## Calculation record: density and maximum zone-centre phonon frequency without LO shift of crystals that contain hafnium

Calculations with PET-OMat-S in UPET gave the density and maximum zone-centre phonon frequency without LO shift of 19 crystals that contain hafnium, which the table reports.

| crystal | structure | density (g/cm³) | max. phonon at Γ, no LO shift (cm⁻¹) |
|---|---|---|---|
| Hf2TaNbC4 | C2/m | 11.879 | 692 |
| ZrHf3Ti4Si8 | Pm | 6.689 | 414 |
| HfFe2 | cubic Laves | 11.504 | 341 |
| HfTaAl4Co6 | Pmm2 | 8.785 | 349 |
| Zr3HfSi3Ge | Pm | 7.064 | 378 |
| Hf3SiO4 | Imm2 | 10.226 | 464 |
| HfPt2SnS8 | C2/m | 5.886 | 333 |
| Hf2WSiO8 | Imm2 | 8.492 | 806 |
| HfTaSiGe | Pmn2_1 | 10.814 | 398 |
| HfTi5N6 | P2/m | 6.943 | 599 |
| ZrHf3Si4 | Pmm2 | 8.563 | 346 |
| HfNiSi | half-Heusler | 9.178 | 306 |
| HfSiO4 | I4_1/amd | 6.826 | 991 |
| HfTa2WSi4 | Pm | 11.184 | 433 |
| HfNbCrN3 | I4mm | 9.438 | 690 |
| Hf3W3CN5 | P3m1 | 14.624 | 710 |
| HfGe5N8 | Pm | 5.762 | 911 |
| HfSiO4 | Cmmm | 7.240 | 832 |
| SrHfH6 | R-3m | 6.657 | 1415 |

The density and the maximum zone-centre phonon frequency without LO shift appear unrelated in these data. Splitting the table gives 3 crystals that contain zirconium, with a mean maximum zone-centre phonon frequency without LO shift of 379 cm⁻¹. The other crystals average 642 cm⁻¹.